# Maximum zone-centre phonon frequency without LO shift, mean nearest-neighbour distance and density of crystals that contain cobalt

Table entries give the maximum zone-centre phonon frequency without LO shift, mean nearest-neighbour distance and density for 10 crystals that contain cobalt. These values come from RPBE calculations carried out in SIESTA.

```
crystal     structure  max. phonon at Γ, no LO shift (cm⁻¹)  mean nearest-neighbour distance (Å)  density (g/cm³)
CoPt        CsCl type                                   169                                2.639             14.9
Hf2Co    antifluorite                                   196                                2.695             11.5
CoAg          WC type                                   209                                2.755              9.0
CoGe            P2_13                                   286                                2.414              8.5
FeCo        CsCl type                                   184                                2.491              8.0
CoSi            P2_13                                   420                                2.332              6.5
Al4CoPt          I422                                   351                                2.570              6.5
Al2Co          I4/mmm                                   458                                2.522              4.8
Al2Co       CdI2 type                                   382                                2.489              4.7
CoF2           rutile                                   436                                2.069              4.2
```

The maximum zone-centre phonon frequency without LO shift ranges from 169 cm⁻¹ for CoPt to 458 cm⁻¹ for Al2Co (I4/mmm). The table shows a tendency for the maximum zone-centre phonon frequency without LO shift to decrease as the density increases. The tendency does not hold for CoAg and FeCo. Of the two, CoAg has the higher density, at 9.0 g/cm³ compared with 8.0 g/cm³. Its maximum zone-centre phonon frequency without LO shift, however, is higher: 209 cm⁻¹ compared with 184 cm⁻¹. The volumes obtained with RPBE usually exceed measured ones slightly. The densities it gives are therefore slightly low.